## Crystals of space group P-43m that contain nitrogen compared by band gap and lattice parameter a

Collected here are 15 crystals of space group P-43m that contain nitrogen together with their band gap and lattice parameter a, as calculated in the unnamed plane-wave code with r2SCAN. The column with the mean atomic mass comes from the formula of each crystal, not from the calculations.

```
crystal,band gap (eV),a (Å),mean atomic mass (u)
Ga4As3N,0.000,5.374,64.7
ZnGa3N4,0.000,4.512,41.3
GaSb3N4,0.000,5.103,61.4
Ga4AsN3,0.000,4.800,49.5
Zn3GaN4,0.000,4.526,40.2
ScIn3N4,1.427,4.965,55.7
Sc3InN4,2.697,4.900,38.2
ScGa3N4,2.802,4.594,38.8
Ga3AlN4,2.817,4.465,36.5
Al3InN4,3.010,4.523,31.5
ScB3N4,3.348,3.966,16.7
CuBC4N4,3.455,5.386,17.8
ScAl3N4,3.758,4.499,22.7
Al3BN4,3.971,4.192,18.5
AlB3N4,4.175,3.821,14.4
```

On the whole, the band gap is smaller where the mean atomic mass is higher, although the rule is not strict. Not every pair fits, however. Compared with Zn3GaN4, ScIn3N4 has the higher mean atomic mass, 55.7 u against 40.2 u, and still its band gap of 1.427 eV is larger than the 0.000 eV of Zn3GaN4. Going down the group in the series ScB3N4 3.348 eV, ScAl3N4 3.758 eV, ScGa3N4 2.802 eV, ScIn3N4 1.427 eV, the band gap does not change in one direction.